For 7 point defects in crystals that contain molybdenum, outward shift of the neighbours and maximum shift of a host atom were calculated with SevenNet-l3i5, using SevenNet 0.13.0. The results are collected below.

| crystal | crystal structure | defect | mean outward shift of neighbours (Å) | max. shift of a host atom (Å) |
|---|---|---|---|---|
| SrMoSnO6 | P312 | O vacancy, cell of 26 atoms | 0.30 | 0.344 |
| Ba2MnMoO6 | Fm-3m | Ba vacancy, cell of 29 atoms | 0.08 | 0.304 |
| TiCo6Mo | P-6m2 | Ti-on-Co antisite (site 2 of 2), cell of 24 atoms | 0.06 | 0.175 |
| W2MoN3 | R32 | W vacancy, cell of 23 atoms | 0.04 | 0.152 |
| W2MoSi6 | Fmmm | W vacancy, cell of 26 atoms | 0.02 | 0.056 |
| AlGaMo6 | Pm-3 | Mo-on-Al antisite, cell of 32 atoms | 0.01 | 0.016 |
| Li4Fe3MoP4 | Amm2 | Li vacancy (next to 4 Fe and 5 P), cell of 23 atoms | 0.00 | 0.040 |

The outward shift of the neighbours ranges from 0.00 Å for the Li vacancy in Li4Fe3MoP4 to 0.30 Å for the O vacancy in SrMoSnO6. A larger outward shift of the neighbours tends to come with a larger maximum shift of a host atom. Compare the Mo-on-Al antisite in AlGaMo6 and the Li vacancy in Li4Fe3MoP4. With 0.01 Å, the outward shift of the neighbours of the Mo-on-Al antisite in AlGaMo6 is larger than the 0.00 Å of the Li vacancy in Li4Fe3MoP4, yet its maximum shift of a host atom, 0.016 Å, is smaller than 0.040 Å.